**Minimum direct gaps across crystals with the rutile structure**

Listed are 9 crystals with the rutile structure with their minimum direct gaps, as calculated with HSE06@PBE in GPAW. All structures had been relaxed with r2SCAN before these calculations. The mean atomic mass is derived from the formula rather than computed.

| crystal | minimum direct gap (eV) | mean atomic mass (u) |
|---|---|---|
| MgF2 | 9.457 | 21 |
| SiO2 | 7.694 | 20 |
| HfO2 | 5.822 | 70 |
| CaBr2 | 5.686 | 67 |
| SrBr2 | 5.557 | 82 |
| CaH2 | 4.119 | 14 |
| PbCl2 | 3.957 | 93 |
| CdCl2 | 3.821 | 61 |
| CO2 | 2.704 | 15 |

The mean atomic mass varies without clear regard to the minimum direct gap. Of the crystals listed, MgF2 has the largest minimum direct gap (9.457 eV) and CO2 the smallest minimum direct gap (2.704 eV).